## Band gap, effective hole mass and effective electron mass in crystals that contain tin, computed values

Below are 9 crystals that contain tin. We calculated their band gap, effective hole mass and effective electron mass with LDA, using CP2K. The crystal structures were relaxed beforehand with another method, PBE. No calculation is needed for the mean atomic mass. The formula gives it.

| crystal | band gap (eV) | hole mass (mₑ) | electron mass (mₑ) | mean atomic mass (u) |
|---|---|---|---|---|
| Tl2SnPbICl5 (Pmmm) | 0.90 | 0.121 | 0.20 | 104 |
| SiGe3Sn4O16 (Imm2) | 0.72 | 1.547 | 0.18 | 41 |
| SnSiO4 (Immm) | 1.67 | 1.594 | 0.26 | 35 |
| SiGeSn2O8 (Immm) | 0.94 | 1.606 | 0.20 | 39 |
| Ge2SnN4 (Imma) | 0.57 | 0.743 | 0.13 | 46 |
| Si3GeSn4O16 (Imm2) | 1.26 | 1.613 | 0.23 | 37 |
| Ge2Sn2Te3S (Cm) | 0.46 | 0.124 | 0.35 | 100 |
| K2SnPbICl5 (Pmmm) | 0.92 | 0.122 | 0.21 | 71 |
| Ge3SnO8 (Pmmm) | 0.50 | 1.492 | 0.16 | 39 |

Crystals with a higher mean atomic mass tend to have a smaller effective hole mass. Not all crystals follow it. SiGe3Sn4O16 has a higher mean atomic mass than Ge3SnO8, 41 u versus 39 u. Its effective hole mass, however, is larger: 1.547 mₑ versus 1.492 mₑ. Of the crystals listed, 5 contain oxygen. Their effective hole mass averages 1.570 mₑ, against 0.277 mₑ for the others. The effective hole mass is largest for Si3GeSn4O16 (1.613 mₑ) and smallest for Tl2SnPbICl5 (0.121 mₑ).